## Crystals of space group P3m1, mean nearest-neighbour distance, formation energy and density

The table below gives mean nearest-neighbour distance, formation energy and density for 9 crystals of space group P3m1, all calculated with PET-MAD-S 1.6 using UPET.

```json
[
  {"crystal": "Mg6TeSe2S3", "mean nearest-neighbour distance (Å)": 2.509, "formation energy (eV/atom)": -1.4822, "density (g/cm³)": 2.859},
  {"crystal": "MgCdTeS", "mean nearest-neighbour distance (Å)": 2.561, "formation energy (eV/atom)": -0.9631, "density (g/cm³)": 4.239},
  {"crystal": "MgCd2Te2Se", "mean nearest-neighbour distance (Å)": 2.735, "formation energy (eV/atom)": -0.8306, "density (g/cm³)": 5.005},
  {"crystal": "AlIn2As3", "mean nearest-neighbour distance (Å)": 2.543, "formation energy (eV/atom)": -0.4364, "density (g/cm³)": 5.026},
  {"crystal": "PdPtBiSb", "mean nearest-neighbour distance (Å)": 2.772, "formation energy (eV/atom)": -0.3619, "density (g/cm³)": 11.973},
  {"crystal": "GaAuTeSe", "mean nearest-neighbour distance (Å)": 2.504, "formation energy (eV/atom)": -0.2343, "density (g/cm³)": 7.108},
  {"crystal": "Si9Ge2C", "mean nearest-neighbour distance (Å)": 2.251, "formation energy (eV/atom)": 0.1892, "density (g/cm³)": 2.982},
  {"crystal": "MoC", "mean nearest-neighbour distance (Å)": 2.046, "formation energy (eV/atom)": 0.2039, "density (g/cm³)": 7.516},
  {"crystal": "GePb3C2", "mean nearest-neighbour distance (Å)": 2.379, "formation energy (eV/atom)": 1.1431, "density (g/cm³)": 8.653}
]
```

As a rule, the larger the mean nearest-neighbour distance, the lower the formation energy, although the trend is not strict. One case against the trend: for PdPtBiSb the mean nearest-neighbour distance is 2.772 Å and the formation energy is −0.3619 eV/atom, for Mg6TeSe2S3 the mean nearest-neighbour distance is 2.509 Å and the formation energy is −1.4822 eV/atom. The larger mean nearest-neighbour distance here comes with the higher formation energy.